The table lists distance to the site's neighbours and change in volume per atom for 11 point defects in crystals that contain potassium. All values were calculated with PBE in VASP.

```
crystal   crystal structure                      defect  mean distance to neighbours (Å)  change in volume (%)
KYC4                   C2/m  Hf-doped, cell of 36 atoms                            2.329                  -3.5
K2BiSbO6                 R3  Ge-doped, cell of 40 atoms                            1.947                  -1.2
KAlTeSe                Fmmm  Cd-doped, cell of 32 atoms                            2.784                   0.9
KVH3       cubic perovskite  Mo-doped, cell of 40 atoms                            1.938                   0.2
K2MnTe2                Ibam                    12.5% Sb                            2.673                  -0.2
K2TaBiO6              Fm-3m   F-doped, cell of 30 atoms                            2.213                   3.1
K2Sn2O3                R-3m  Ga-doped, cell of 28 atoms                            1.891                  -0.8
K2TaNbO6               P4mm  Ru-doped, cell of 40 atoms                            1.995                  -1.2
KHgSb                 P-6m2  Ag-doped, cell of 24 atoms                            2.726                  -1.0
K2NiF4               I4/mmm  Cu-doped, cell of 28 atoms                            2.063                   1.1
K2LiAgS2              P-4m2  Na-doped, cell of 24 atoms                            3.129                  -1.5
```

The distance to the site's neighbours does not follow the change in volume per atom in any clear way. Split the table. The 4 crystals that contain oxygen average 2.011 Å in distance to the site's neighbours, the remaining ones 2.520 Å.